We calculated the maximum atomic spin moment, mean nearest-neighbour distance and degree of spin polarisation near the Fermi level of 16 crystals of space group P3m1 with PBE+D3(BJ), using VASP 6.6.1, and collected the results in the table below.

| crystal | max. spin moment of an atom (μB) | mean nearest-neighbour distance (Å) | degree of spin polarisation (%) |
|---|---|---|---|
| ReMoSe3S | 0.15 | 2.4787 | 5.80 |
| PtReSeS3 | 0.16 | 2.4286 | 3.89 |
| ReMoTeS3 | 0.23 | 2.4506 | 5.79 |
| TiReSe3S | 0.26 | 2.4884 | 10.11 |
| ReWTeSe3 | 0.42 | 2.5598 | 18.93 |
| TiVTe2S2 | 0.52 | 2.4907 | 33.48 |
| VReTeSe3 | 0.63 | 2.5277 | 16.63 |
| VMo2Se3S3 | 0.68 | 2.4225 | 38.81 |
| NbVTeS3 | 0.69 | 2.4580 | 3.99 |
| VMoTe3S | 0.70 | 2.5916 | 45.95 |
| TaVSe2S2 | 0.82 | 2.4514 | 20.27 |
| HfNbVS6 | 1.08 | 2.4536 | 33.68 |
| VSbSe4 | 1.29 | 2.6356 | 41.58 |
| VSnSe4 | 1.31 | 2.6113 | 70.16 |
| Zr2VTe3Se3 | 1.33 | 2.6876 | 43.83 |
| VBiSe4 | 1.33 | 2.6952 | 41.95 |

The highest degree of spin polarisation near the Fermi level in the table was found for VSnSe4, at 70.16 %, and the lowest for PtReSeS3, at 3.89 %. In general, a higher degree of spin polarisation near the Fermi level went together with a larger maximum atomic spin moment, although not in every case. The comparison of ReWTeSe3 with NbVTeS3 ran counter to this: a degree of spin polarisation near the Fermi level of 18.93 % against 3.99 % came with a maximum atomic spin moment of 0.42 μB against 0.69 μB, so the maximum atomic spin moment of ReWTeSe3 was smaller. VMo2Se3S3 and TaVSe2S2 formed a further exception: the degree of spin polarisation near the Fermi level of VMo2Se3S3 was higher (38.81 % against 20.27 %), whereas its maximum atomic spin moment was smaller (0.68 μB against 0.82 μB). The mean degree of spin polarisation near the Fermi level was 10.19 % among the 6 crystals that contain rhenium and 37.37 % among the others. The crystals TiVTe2S2 and HfNbVS6 had nearly the same degree of spin polarisation near the Fermi level (33.48 % and 33.68 %) but clearly different values of maximum atomic spin moment (0.52 μB and 1.08 μB).